**Table of density and volume per atom: crystals that contain palladium**

The density and volume per atom of 9 crystals that contain palladium were computed in MACE 0.3.16 at the MACE-MPA-0 level and are listed here.

| crystal | density (g/cm³) | volume per atom (Å³) |
|---|---|---|
| Li2PdH4 (I4/mmm) | 3.00 | 9.825 |
| Cu3Pd (P4/mmm) | 9.55 | 12.918 |
| NiCuPdSn (F-43m) | 9.85 | 14.642 |
| Pd4S (P-42_1c) | 10.13 | 15.013 |
| PdPt5SiGe2 (Pm) | 15.01 | 15.425 |
| BaCaPdO3 (C2/c) | 5.71 | 16.095 |
| Al4AuPd (R-3m) | 6.34 | 17.954 |
| SmGa3Pd (I-4m2) | 8.17 | 18.948 |
| PdPtSe4 (Pca2_1) | 8.48 | 20.149 |

The largest volume per atom in the table belongs to PdPtSe4, at 20.149 Å³, and the smallest to Li2PdH4, at 9.825 Å³. Sorting by the volume per atom leaves the density without a clear pattern. Mean atomic mass in u, divided by volume per atom in Å³ and multiplied by 1.6605, gives the density in g/cm³.